**Table of density of states near the Fermi level, distance to the site's neighbours and change in volume per atom: point defects in crystals that contain tantalum**

The density of states near the Fermi level, distance to the site's neighbours and change in volume per atom of 11 point defects in crystals that contain tantalum were computed with VASP, using PBEsol, and are shown in the following table.

```
crystal    crystal structure                      defect  DOS within 0.4 eV of the Fermi level (states/eV per atom)  mean distance to neighbours (Å)  change in volume (%)
TaNbC2                  P3m1  Zr-doped, cell of 48 atoms                                                        0.3                             2.27                   0.6
TiTa2MoC2               P3m1   W-doped, cell of 24 atoms                                                        0.4                             2.11                  -0.1
TaBiSN2                P-6m2  Si-doped, cell of 30 atoms                                                        0.1                             1.73                  -1.7
TiTaCN                   R3m                     14.3% P                                                        0.3                             2.36                   3.7
TaNb4N5                 Amm2                    12.5% Zr                                                        0.2                             2.26                   1.2
TiTa5C6                 Cmmm                    16.7% Ge                                                        0.3                             2.79                  25.7
TiTaMo2              Heusler  Hf-doped, cell of 32 atoms                                                        1.1                             2.78                   0.9
TaFeB                  P-62m   C-doped, cell of 27 atoms                                                        0.6                             2.06                  -0.4
TaNb2N3                 Amm2                     6.67% S                                                        0.1                             2.34                   2.9
TiTa2NbC4               Cmmm                       25% B                                                        0.3                             2.24                   2.2
TaWSi4                  C2/m                      25% Nb                                                        0.2                             2.66                   1.0
```

There is a tendency for the distance to the site's neighbours to be larger when the change in volume per atom is larger. The tendency does not hold for TaNb2N3 with 6.67% S and Hf-doped TiTaMo2. With 2.9 % against 0.9 %, TaNb2N3 with 6.67% S has the larger change in volume per atom, but with 2.34 Å against 2.78 Å, its distance to the site's neighbours is smaller. No crystal in the table exceeds the change in volume per atom of TiTa5C6 with 16.7% Ge, which is 25.7 %, and none falls below that of Si-doped TaBiSN2, which is -1.7 %.